Table of defect formation energy and density of states near the Fermi level for point defects in crystals that contain platinum

We consider 6 point defects in crystals that contain platinum. Their defect formation energy and density of states near the Fermi level were computed in the unnamed plane-wave code at the r2SCAN level and are listed below.

| crystal | crystal structure | defect | defect formation energy (eV) | DOS within 0.4 eV of the Fermi level (states/eV per atom) |
|---|---|---|---|---|
| BaPtP | P2_13 | Pt vacancy, cell of 23 atoms | 1.93 | 0.374 |
| BaPtSi3 | I4mm | Pt interstitial, cell of 26 atoms | 0.81 | 0.296 |
| NiPt3Si4 | Pm | Ni interstitial, cell of 33 atoms | 0.34 | 0.256 |
| Ga7Pt3 | Im-3m | Pt interstitial, cell of 41 atoms | 0.84 | 0.251 |
| PtSi | Pnma | Pt vacancy, cell of 31 atoms | 0.44 | 0.234 |
| Be12Pt | I4/mmm | Be vacancy (site 1 of 3), cell of 51 atoms | 0.07 | 0.137 |

The density of states near the Fermi level and the defect formation energy tend to rise together. Where the density of states near the Fermi level is higher, the defect formation energy is mostly higher too. The Pt interstitial in BaPtSi3 is an exception. Its density of states near the Fermi level is higher than that of the Pt interstitial in Ga7Pt3 (0.296 states/eV per atom against 0.251 states/eV per atom). Yet its defect formation energy, 0.81 eV, is lower than that of the Pt interstitial in Ga7Pt3, 0.84 eV. The defects are neutral. Their energies refer to atoms exchanged with the pure elements.